# Computed band gap, formation energy, transverse speed of sound and shear modulus for crystals that contain arsenic

I computed the band gap, formation energy, transverse speed of sound and shear modulus of 12 crystals that contain arsenic at the PBE level with the unnamed plane-wave code, and the table below summarizes the values.

| crystal | structure | band gap (eV) | formation energy (eV/atom) | transverse speed of sound (km/s) | shear modulus (GPa) |
|---|---|---|---|---|---|
| AlGaAsN | P222_1 | 0.00 | −0.320 | 3.18 | 47.15 |
| Ga6As | R-3m | 0.00 | 0.008 | 2.35 | 26.81 |
| Ga7Sb3As4 | R3 | 0.00 | −0.250 | 2.51 | 32.78 |
| In2AsP | R3m | 0.00 | −0.235 | 2.34 | 27.30 |
| GaIn2SbAs2 | P-3m1 | 0.00 | −0.005 | 1.69 | 18.76 |
| WSiAs | P4/nmm | 0.00 | −0.069 | 2.80 | 79.41 |
| AlGaSbAs | R3m | 0.25 | −0.271 | 2.73 | 34.03 |
| Ga7Sb3AsP3 | R3 | 0.42 | −0.265 | 2.81 | 38.54 |
| Ba2Cd2BiAsF2 | P4mm | 0.48 | −1.796 | 1.74 | 19.90 |
| CaBe2AsP | C2/m | 0.62 | −0.682 | 4.06 | 53.21 |
| K4Na2Al2AsP3 | Cm | 1.37 | −0.573 | 2.67 | 15.89 |
| Al2AsP | C2 | 1.44 | −0.558 | 3.80 | 43.27 |

I obtain the highest transverse speed of sound for CaBe2AsP, with 4.06 km/s, and the lowest for GaIn2SbAs2, with 1.69 km/s. Crystals with a higher shear modulus tend to have a higher transverse speed of sound as well, although the trend is not without exceptions. The tendency does not hold for In2AsP and K4Na2Al2AsP3. The shear modulus of In2AsP is higher (27.30 GPa, against 15.89 GPa for K4Na2Al2AsP3). Its transverse speed of sound is lower (2.34 km/s, against 2.67 km/s). Of the crystals in the table, 5 contain phosphorus. Their mean transverse speed of sound is 3.14 km/s, while that of the others is 2.43 km/s.